# Calculated band gaps of crystals that contain tellurium

The band gaps of the 14 crystals that contain tellurium in the following table are calculated values, obtained with HSE06 as implemented in the unnamed code. Before these calculations, all structures were relaxed with PBEsol. The mean atomic mass listed in the table is not a result of the calculations but follows directly from the chemical formula.

| crystal | structure | mean atomic mass (u) | band gap (eV) |
|---|---|---|---|
| KInTe2 | I4/mcm | 102 | 1.694 |
| MnTe | Cmc2_1 | 91 | 2.783 |
| ZnTe | rock salt | 96 | 0.000 |
| Mn2CrTe3 | C2/m | 91 | 0.000 |
| GeTe | rock salt | 100 | 0.340 |
| Cd4Te3Se | R3m | 114 | 0.000 |
| Mg2Cd2TeS3 | P3m1 | 62 | 1.276 |
| MnPtTeSe | Pmma | 114 | 0.000 |
| ZnPb6Te7 | R-3m | 157 | 0.602 |
| MgPb3Te2Se2 | R3m | 132 | 0.872 |
| Cr5Te8 | C2/m | 99 | 0.000 |
| CrWMoTeO12 | P4 | 41 | 1.321 |
| CrTe | NiAs type | 90 | 0.000 |
| TlAgTe | Pnma | 147 | 1.032 |

Across these entries, the mean atomic mass does not follow the band gap in any recognizable way.